### Films with (001) faces and their maximum atomic spin moment and density of states near the Fermi level

Here we look at 10 films with (001) faces. For each one, PBE calculations in Quantum ESPRESSO gave the maximum atomic spin moment and density of states near the Fermi level shown in the table. Before these calculations, the structures had been relaxed with a different method, PBEsol.

\begin{tabular}{lrrrr}
\hline
crystal & crystal structure & film & max. spin moment of an atom (μB) & DOS within 0.2 eV of the Fermi level (states/eV per atom) \\
\hline
CrGeTe2(001) & Pnnm & 8.1 Å & 3.591 & 0.27 \\
CdCu2O3(001) & – & 7 Å, Cu at the surface & 0.329 & 0.82 \\
Fe(001) & fcc & 10.2 Å & 2.654 & 1.19 \\
Sr2VO4(001) & I4/mmm & 18.8 Å & 0.613 & 0.34 \\
Ni(001) & fcc & 13.9 Å & 0.759 & 1.64 \\
MgNiO2(001) & – & 8 Å, Ni at the surface & 1.359 & 0.29 \\
VO2(001) & P4\_2/mnm & 7.0 Å & 0.688 & 0.45 \\
Ni3Pd2(001) & – & 9 Å, Pd at the surface & 0.795 & 1.49 \\
Co2Rh(001) & – & 12 Å, Co at the surface & 1.822 & 1.43 \\
NiO(001) & rock salt & 6.1 Å & 1.142 & 0.81 \\
\hline
\end{tabular}

The maximum atomic spin moment does not follow the density of states near the Fermi level in any clear way here. The largest maximum atomic spin moment in the table belongs to CrGeTe2(001) (3.591 μB), the smallest to CdCu2O3(001) (0.329 μB).